Density of states near the Fermi level and defect formation energy of point defects in crystals that contain hafnium

For 9 point defects in crystals that contain hafnium we calculated the density of states near the Fermi level and defect formation energy with PBE, using GPAW 26.7.0. The results are collected in the table below.

| crystal | crystal structure | defect | DOS within 0.4 eV of the Fermi level (states/eV per atom) | defect formation energy (eV) |
|---|---|---|---|---|
| HfTaC2 | R-3m | Hf vacancy, cell of 27 atoms | 0.21 | 5.97 |
| HfTa4C5 | Immm | Ta vacancy (site 1 of 2), cell of 29 atoms | 0.26 | 4.47 |
| HfBe5 | P6/mmm | Be vacancy (8-fold site), cell of 53 atoms | 0.27 | 2.52 |
| Hf3TiC4 | Cmmm | Hf vacancy (site 1 of 2), cell of 31 atoms | 0.28 | 9.15 |
| HfTiSi4 | P2/c | Ti-on-Hf antisite, cell of 24 atoms | 0.35 | −0.11 |
| HfTi4N5 | I4/m | N vacancy (next to 1 Hf and 5 Ti), cell of 29 atoms | 0.45 | 2.62 |
| ZrHfW4 | F-43m | W-on-Hf antisite, cell of 24 atoms | 0.49 | 1.74 |
| SrHfRu2Si2 | P4mm | Si-on-Ru antisite, cell of 24 atoms | 0.61 | 1.34 |
| CaMg4Hf | P-6m2 | Mg vacancy (site 2 of 3), cell of 35 atoms | 0.97 | 0.75 |

- The highest defect formation energy in the table is that of the Hf vacancy in Hf3TiC4 (9.15 eV), and the lowest is that of the Ti-on-Hf antisite in HfTiSi4 (−0.11 eV).
- In general, the density of states near the Fermi level tends to be lower where the defect formation energy is higher.
- This tendency is not without exceptions. The Hf vacancy in Hf3TiC4 has a higher defect formation energy than the Ta vacancy in HfTa4C5 (9.15 eV against 4.47 eV), yet its density of states near the Fermi level is higher (0.28 states/eV per atom against 0.26 states/eV per atom).
- The 3 crystals that contain carbon have a mean defect formation energy of 6.53 eV, compared with 1.48 eV for the remainder.